The table lists the longitudinal speed of sound, bulk modulus and Debye temperature of 7 crystals of space group Pmmm, calculated with MACE-MPA-0 in MACE.

| crystal | longitudinal speed of sound (km/s) | bulk modulus (GPa) | elastic Debye temperature (K) |
|---|---|---|---|
| SnSiO4 | 8.0 | 211.61 | 680.34 |
| Co3Cu2Ru | 5.6 | 195.93 | 417.89 |
| Fe2CoPt | 4.9 | 191.11 | 346.08 |
| CrFeNi2 | 6.3 | 185.94 | 522.42 |
| Mn2AlCu | 5.8 | 129.39 | 439.30 |
| AlCuAgPt | 4.4 | 150.95 | 287.51 |
| NbCoAgRh | 5.4 | 190.27 | 380.90 |

The order by Debye temperature matches the order by longitudinal speed of sound entry for entry. SnSiO4 has the highest Debye temperature in the table, at 680.34 K, and AlCuAgPt the lowest, at 287.51 K.